# Volume per atom, formation energy and maximum atomic spin moment for a set of crystals of space group R-3m that contain nickel

The volume per atom, formation energy and maximum atomic spin moment of 7 crystals of space group R-3m that contain nickel are given in the table below. None of these values is measured: each was calculated with r2SCAN in the unnamed code.

| crystal | volume per atom (Å³) | formation energy (eV/atom) | max. spin moment of an atom (μB) |
|---|---|---|---|
| NiAg | 13.91 | 0.3292 | 0.59 |
| NiPd | 13.13 | 0.0285 | 1.04 |
| MnFe2Ni12Pd | 11.17 | −0.0966 | 3.51 |
| MnFe2CoNi12 | 10.88 | −0.1213 | 3.55 |
| CoNiS2 | 15.39 | −0.2915 | 0.79 |
| NiO | 9.01 | −1.1682 | 1.57 |
| BaNi4O8 | 13.58 | −1.3742 | 1.65 |

The data suggest that the volume per atom tends to decrease as the maximum atomic spin moment increases, even if not every crystal follows this. MnFe2Ni12Pd and NiO are a case where the tendency fails, since MnFe2Ni12Pd has the larger maximum atomic spin moment (3.51 μB compared with 1.57 μB) but a volume per atom that is larger (11.17 Å³ compared with 9.01 Å³). The volume per atom ranges from 9.01 Å³ for NiO up to 15.39 Å³ for CoNiS2.